# Crystals that contain hafnium: longitudinal speeds of sound

The table below gives longitudinal speeds of sound for 8 crystals that contain hafnium, calculated with MACE-MPA-0+D3(BJ) using MACE. Keep in mind that the mean atomic mass is fixed by the formula alone and is not a calculated result.

```
crystal,longitudinal speed of sound (km/s),mean atomic mass (u)
HfSi2GeO8 (P2/m),8.5,36.3
HfZn2SnO6 (R3),5.8,52.4
Ba3HfTi2O9 (P-3m1),6.7,55.3
CeHfO4 (P4/mmm),6.0,63.8
HfGe2SnO8 (I-4),6.4,47.5
Mg2ZrHfTi2O10 (Cm),7.0,35.9
Hf3SnO8 (P-43m),5.5,65.2
Zr2HfSnO8 (C222),5.9,50.6
```

As a rule, the longitudinal speed of sound is lower where the mean atomic mass is higher. This is a tendency, not a strict law. Ba3HfTi2O9 and Zr2HfSnO8 are an example where the tendency fails: the mean atomic mass of Ba3HfTi2O9 is higher (55.3 u against 50.6 u), and still its longitudinal speed of sound, 6.7 km/s, is higher than the 5.9 km/s found for Zr2HfSnO8. Compare CeHfO4 with HfZn2SnO6 as well: CeHfO4 has the higher mean atomic mass of the two, 63.8 u against 52.4 u, and still its longitudinal speed of sound, 6.0 km/s, is higher than the 5.8 km/s found for HfZn2SnO6. Of the crystals in the table, 4 contain tin. Their longitudinal speed of sound averages 5.9 km/s, while the other crystals average 7.0 km/s. The longitudinal speed of sound ranges from 5.5 km/s for Hf3SnO8 to 8.5 km/s for HfSi2GeO8.